The lattice parameter c and formation energy of crystals of space group Cc that contain arsenic

Calculations with PBE+U in VASP have given us the lattice parameter c and formation energy of 9 crystals of space group Cc that contain arsenic, which are set out in the table below.

\begin{tabular}{lrr}
\hline
crystal & c (Å) & formation energy (eV/atom) \\
\hline
Na4Eu2SiAs4 & 7.42 & -0.684 \\
Na4Eu2GeAs4 & 7.43 & -0.658 \\
Na4Eu2SnAs4 & 7.51 & -0.666 \\
Na5EuNbAs4 & 7.54 & -0.619 \\
La3GdAsP7 & 8.84 & -1.081 \\
CoAs3O9 & 9.95 & -1.488 \\
KCoAs3O9 & 10.35 & -1.711 \\
Cs2FeAs2O7 & 10.50 & -1.915 \\
Cs2MnAs2O7 & 10.66 & -1.999 \\
\hline
\end{tabular}

There is a general tendency for the formation energy to be lower where the lattice parameter c is larger, even if not every crystal follows it. This tendency does not hold everywhere. Na5EuNbAs4 has a larger lattice parameter c than Na4Eu2SiAs4 (7.54 Å against 7.42 Å), yet its formation energy of -0.619 eV/atom is higher than the -0.684 eV/atom of Na4Eu2SiAs4. The largest lattice parameter c in the table belongs to Cs2MnAs2O7 (10.66 Å), and the smallest to Na4Eu2SiAs4 (7.42 Å). Taking the mean lattice parameter c separately, we obtain 10.37 Å for the 4 crystals that contain oxygen and 7.75 Å for all others. The values Na4Eu2SiAs4 7.42 Å, Na4Eu2GeAs4 7.43 Å, Na4Eu2SnAs4 7.51 Å show the lattice parameter c rising with every step down the group of the one element that changes.